For 15 crystals that contain bromine, the band gap and density given here were calculated with PBEsol, using VASP. The column for mean atomic mass needs no calculation, since it follows from the chemical formula.

| crystal | mean atomic mass (u) | band gap (eV) | density (g/cm³) |
|---|---|---|---|
| Li2BrCl (Fd-3m) | 32.31 | 5.121 | 2.979 |
| K2Li2AsBr (R3m) | 41.15 | 0.322 | 2.096 |
| Mg4Cr4P4Br3Cl (Imm2) | 44.02 | 0.000 | 3.072 |
| CaBrCl (P-42_1m) | 51.81 | 4.702 | 2.841 |
| Cu2BrCl (P3m1) | 60.61 | 0.504 | 4.990 |
| LiVBr4 (I4_1md) | 62.92 | 0.000 | 4.428 |
| CrCoBr4 (Cmmm) | 71.76 | 0.000 | 5.330 |
| CaCdAsBr (P-6m2) | 76.83 | 0.000 | 4.267 |
| Cs2SnBr3Cl3 (R3m) | 81.18 | 1.763 | 4.066 |
| InCuBr3 (P2_1/c) | 83.62 | 0.000 | 5.642 |
| Au2BrO3 (R-3m) | 86.97 | 0.000 | 8.789 |
| RbAuBr4 (P2_1/c) | 100.34 | 1.459 | 5.023 |
| CsRbGeI3Br3 (C2) | 101.27 | 0.000 | 4.597 |
| BiBrO (Pnma) | 101.63 | 2.632 | 7.884 |
| Au2BrCl (I4_1md) | 127.32 | 1.524 | 8.094 |

The 6 crystals that contain chlorine have a mean band gap of 2.269 eV, and the others one of 0.490 eV. The density does not follow the band gap in any clear way here.